Table of maximum atomic spin moment and band gap for sheets that contain selenium

The table lists the maximum atomic spin moment and band gap of 6 sheets that contain selenium, calculated with LDA in FLEUR. All calculations use crystal structures relaxed previously with PBE.

| crystal | max. spin moment of an atom (μB) | band gap (eV) |
|---|---|---|
| La2MnTe2Se2 | 4.368 | 0.6 |
| MnBi2Te2Se2 | 4.237 | 0.4 |
| MnSb2Te2Se2 | 4.179 | 0.3 |
| VSe2 | 0.000 | 0.0 |
| VTeSe | 0.605 | 0.0 |
| HfVTe2Se2 | 1.266 | 0.0 |

The band gap and the maximum atomic spin moment tend to rise together: a larger band gap usually goes with a larger maximum atomic spin moment. La2MnTe2Se2 has the largest maximum atomic spin moment, 4.368 μB, while VSe2 has the smallest, 0.000 μB. Of the crystals, 3 contain vanadium. Their mean maximum atomic spin moment is 0.624 μB, compared with 4.261 μB for the remainder.